## Crystals of space group I4/mmm: density and density of states near the Fermi level from calculation

Using the unnamed code, the density and density of states near the Fermi level of the 18 crystals of space group I4/mmm collected in this table were computed with r2SCAN+rVV10. Mean atomic masses were obtained from the formulas and are not outputs of the calculations.

| crystal | mean atomic mass (u) | density (g/cm³) | DOS within 0.2 eV of the Fermi level (states/eV per atom) |
|---|---|---|---|
| Pb4Bi2O | 180.4 | 10.4 | 0.192 |
| CuPt3 | 162.2 | 18.9 | 1.182 |
| Hg3TeS2 | 132.2 | 9.4 | 0.372 |
| Ni4Sn2BiSb | 100.4 | 9.2 | 0.627 |
| PrNi2Sb2 | 100.4 | 8.3 | 1.348 |
| InNiSn | 97.4 | 8.5 | 0.345 |
| Nb8In | 95.3 | 8.7 | 0.976 |
| NiAgSn | 95.1 | 9.2 | 0.623 |
| Hf2CS2 | 86.6 | 7.1 | 0.080 |
| Ni8W | 72.6 | 11.1 | 1.168 |
| Sn2CS2 | 62.7 | 5.8 | 0.262 |
| V7Ru | 57.2 | 7.3 | 1.067 |
| GaNi7P2 | 54.3 | 8.0 | 0.486 |
| V7Cu | 52.5 | 6.7 | 1.123 |
| YNi2Si2 | 52.5 | 5.9 | 0.583 |
| V7Ni | 51.9 | 6.8 | 0.910 |
| LiCu2P2 | 39.2 | 4.7 | 0.183 |
| LiMg2P2 | 23.5 | 2.0 | 0.388 |

Across the table, the density ranges from 2.0 g/cm³ for LiMg2P2 to 18.9 g/cm³ for CuPt3. Moving to entries with a higher density, one usually finds that the mean atomic mass is higher as well.

Compared with PrNi2Sb2, Ni8W has a higher density (11.1 g/cm³ vs. 8.3 g/cm³) and still a lower mean atomic mass (72.6 u vs. 100.4 u), contrary to the trend. Despite its heavier atoms, PrNi2Sb2 is less dense than Ni8W. The reason is the larger room each atom of PrNi2Sb2 occupies, 20.15 Å³ compared with 10.82 Å³, since density is mean atomic mass over volume per atom. A mean density of 4.9 g/cm³ is found for the 3 entries that contain phosphorus, while the remaining entries give 8.9 g/cm³.